For 10 point defects in crystals that contain platinum, the table gives the distance to the site's neighbours, change in volume per atom and density of states near the Fermi level. These values come from calculations with rVV10, carried out in the unnamed code.

```
crystal,crystal structure,defect,mean distance to neighbours (Å),change in volume (%),DOS within 0.4 eV of the Fermi level (states/eV per atom)
PtSe2,CdI2 type,"Y-doped, cell of 27 atoms",2.819,7.615,0.288
Zr3PtTe4S4,Pm,"Br-doped, cell of 24 atoms",3.011,1.619,0.273
TaPt3Se4S4,P3m1,"Br-doped, cell of 36 atoms",2.904,0.976,0.255
PtMoTe4,P-6m2,"Nb-doped, cell of 24 atoms",2.833,0.360,0.462
ZrPtTeS3,P3m1,3.7% As,2.546,0.106,0.315
HfPtTe2Se2,P3m1,"Bi-doped, cell of 24 atoms",2.782,-0.211,0.364
Pt5Te2Se8,C2/m,"S-doped, cell of 30 atoms",2.477,-0.543,0.336
PdPt5Se12,C2/m,"As-doped, cell of 36 atoms",2.533,-0.718,0.267
VPt3S8,P-3m1,"Rh-doped, cell of 36 atoms",2.397,-1.625,0.385
TiPt2SnSe8,P3m1,"Ga-doped, cell of 48 atoms",2.656,-1.632,0.333
```

As a rule, though not a strict one, the crystals with a larger distance to the site's neighbours are also those with a larger change in volume per atom. Ga-doped TiPt2SnSe8 does not fit this tendency: its distance to the site's neighbours is larger than that of S-doped Pt5Te2Se8 (2.656 Å against 2.477 Å), yet its change in volume per atom is smaller (-1.632 % against -0.543 %). Y-doped PtSe2 and Nb-doped PtMoTe4 have nearly the same distance to the site's neighbours, 2.819 Å and 2.833 Å, yet their changes in volume per atom differ clearly: 7.615 % against 0.360 %. Of all the crystals listed, Y-doped PtSe2 has the largest change in volume per atom (7.615 %) and Ga-doped TiPt2SnSe8 the smallest (-1.632 %).